Calculated density of states near the Fermi level and Fermi velocity of crystals that contain nitrogen

Below are the density of states near the Fermi level and Fermi velocity of 12 crystals that contain nitrogen. These were computed, not measured. We used r2SCAN as run in GPAW 26.7.0. The crystal structures had been relaxed with PBEsol before these calculations. The mean atomic mass came from the formula alone, not from the calculations.

| crystal | structure | DOS within 0.2 eV of the Fermi level (states/eV per atom) | mean atomic mass (u) | mean Fermi velocity (×10⁵ m/s) |
|---|---|---|---|---|
| Al2PN | R-3m | 0.182 | 24.74 | 8.43 |
| MoN | rock salt | 0.832 | 54.98 | 6.01 |
| GaInSbN | Pmm2 | 0.262 | 80.08 | 8.05 |
| TiN | rock salt | 0.395 | 30.94 | 7.50 |
| Co2IN | P3m1 | 0.984 | 64.69 | 2.23 |
| NbCrN2 | Pmm2 | 0.454 | 43.23 | 2.74 |
| ZrHfN2 | P4/mmm | 0.299 | 74.43 | 10.42 |
| TaCrN2 | Pmm2 | 0.456 | 65.24 | 2.60 |
| InFePN | Pmm2 | 0.439 | 53.91 | 4.18 |
| Ga2SbN | P-4m2 | 0.411 | 68.80 | 6.89 |
| TiNbN2 | P-6m2 | 0.589 | 42.20 | 2.43 |
| Cu2NCl | C2 | 0.412 | 44.14 | 3.72 |

Fermi velocity and density of states near the Fermi level tended to move in opposite directions. A higher Fermi velocity usually came with a lower density of states near the Fermi level. Compare MoN with NbCrN2. The Fermi velocity of MoN was 6.01 ×10⁵ m/s, that of NbCrN2 was 2.74 ×10⁵ m/s. The density of states near the Fermi level came to 0.832 states/eV per atom and 0.454 states/eV per atom. So the density of states near the Fermi level of MoN was higher, against the tendency.